Below you will find 11 crystals that contain carbon. Their formation energy, minimum optical phonon frequency and maximum zone-centre phonon frequency without LO shift were calculated with rVV10, and the unnamed code was the program used.

```
crystal    structure  formation energy (eV/atom)  min. optical phonon at Γ (cm⁻¹)  max. phonon at Γ, no LO shift (cm⁻¹)
SnPbTeC          R3m                        0.75                            34.88                                   526
GePbTeC          R3m                        0.70                            48.09                                   649
SiPbTeC          R3m                        0.61                            52.84                                   886
C5Br4         P2_1/c                        0.06                            20.66                                  1484
C8NCl4           P-1                        0.02                            35.39                                  2187
CdH6C2        P2_1/c                       -0.05                            26.05                                  3055
H2C7S6           P-1                        0.20                            43.75                                  3090
H4C5          P2_1/c                       -0.10                            58.97                                  3108
TeH3C4        P2_1/c                        0.15                            29.65                                  3131
H2C6S2I2O        P-1                       -0.03                            36.73                                  3143
H3C4O         P2_1/c                       -0.20                            41.46                                  3202
```

Next, compare formation energy and maximum zone-centre phonon frequency without LO shift. In this table, a higher formation energy usually goes along with a lower maximum zone-centre phonon frequency without LO shift. Exceptions do occur, such as TeH3C4 compared with CdH6C2. With 0.15 eV/atom against -0.05 eV/atom, TeH3C4 has the higher formation energy, but its maximum zone-centre phonon frequency without LO shift (3131 cm⁻¹) is higher than that of CdH6C2 (3055 cm⁻¹). Here is another way to group the data. Taking only the 3 crystals that contain lead, the mean formation energy is 0.69 eV/atom. All the others give 0.01 eV/atom. A clear trend appears in SiPbTeC 0.61 eV/atom, GePbTeC 0.70 eV/atom, SnPbTeC 0.75 eV/atom. Going down the group for the one element that changes, the formation energy goes up at every step. Whether all of these crystals can be made is not something these calculations show. Some of them exist only on paper.